**Gap between filled and empty levels, distance to the site's neighbours, change in volume per atom and maximum atomic spin moment of boron-doped crystals**

The entries in the table are the gap between filled and empty levels, distance to the site's neighbours, change in volume per atom and maximum atomic spin moment of 19 boron-doped crystals, computed with r2SCAN in VASP 6.6.1.

| crystal | crystal structure | defect | gap between filled and empty levels (eV) | mean distance to neighbours (Å) | change in volume (%) | max. spin moment of an atom (μB) |
|---|---|---|---|---|---|---|
| GeO2 | P4_2/mnm | B-doped, cell of 24 atoms | 0.00 | 1.98 | 0.175 | 0.23 |
| Si3N4 | I-43d | B-doped, cell of 28 atoms | 0.00 | 1.61 | -2.440 | 0.08 |
| HfSiC2 | P-4m2 | B-doped, cell of 32 atoms | 0.00 | 2.15 | 0.937 | 0.31 |
| Si3Ge3N8 | Imm2 | B-doped, cell of 28 atoms | 0.00 | 2.00 | -1.150 | 0.20 |
| TiSiC2 | R3m | B-doped, cell of 28 atoms | 0.00 | 2.08 | 1.111 | 0.26 |
| Ge2SiN4 | I-42d | B-doped, cell of 28 atoms | 0.00 | 1.60 | -2.394 | 0.10 |
| Mg2SiSnO6 | R3 | B-doped, cell of 40 atoms | 0.00 | 2.18 | 1.284 | 0.22 |
| MgZnSiO4 | Cm | B-doped, cell of 28 atoms | 0.00 | 1.64 | -1.299 | 0.34 |
| LiNbO2 | P6_3/mmc | B-doped, cell of 32 atoms | 0.00 | 2.18 | 2.584 | 0.23 |
| AlAgSiO4 | I-4 | B-doped, cell of 35 atoms | 0.00 | 1.48 | -3.746 | 0.14 |
| Cs2SiF6 | Fm-3m | B-doped, cell of 36 atoms | 0.00 | 1.61 | -0.983 | 0.16 |
| CaCN2 | R-3m | B-doped, cell of 32 atoms | 0.00 | 1.33 | 0.356 | 0.27 |
| NaBeAs | P6_3/mmc | B-doped, cell of 24 atoms | 0.16 | 2.11 | -1.378 | 0.26 |
| Si3GeO8 | C2 | B-doped, cell of 24 atoms | 0.34 | 1.45 | -5.817 | 0.25 |
| CaMgC2O6 | R-3 | B-doped, cell of 40 atoms | 0.39 | 1.36 | 0.615 | 0.27 |
| Na2MgC2O6 | R-3 | B-doped, cell of 44 atoms | 0.39 | 1.36 | 0.781 | 0.28 |
| Si2GeSnO8 | P1 | B-doped, cell of 24 atoms | 0.66 | 1.46 | -7.398 | 0.51 |
| Li2SiO3 | Cmc2_1 | B-doped, cell of 36 atoms | 1.06 | 1.48 | -2.316 | 0.41 |
| LiC | Immm | B-doped, cell of 32 atoms | 1.55 | 1.36 | 1.212 | 0.37 |

The maximum atomic spin moment ranges from 0.08 μB for B-doped Si3N4 to 0.51 μB for B-doped Si2GeSnO8. If the crystals are compared in pairs, the one with the larger maximum atomic spin moment mostly has the larger gap between filled and empty levels too. The trend does not hold for B-doped MgZnSiO4 and B-doped Si3GeO8. With 0.34 μB, B-doped MgZnSiO4 has the larger maximum atomic spin moment (against 0.25 μB for B-doped Si3GeO8), but its gap between filled and empty levels is smaller: 0.00 eV against 0.34 eV. A further exception is found for B-doped HfSiC2 and B-doped NaBeAs. The maximum atomic spin moment of B-doped HfSiC2 is larger (0.31 μB against 0.26 μB), yet its gap between filled and empty levels is smaller (0.00 eV against 0.16 eV). Averaged over the 4 crystals that contain nitrogen, the maximum atomic spin moment is 0.16 μB. For the remaining crystals the mean is 0.28 μB.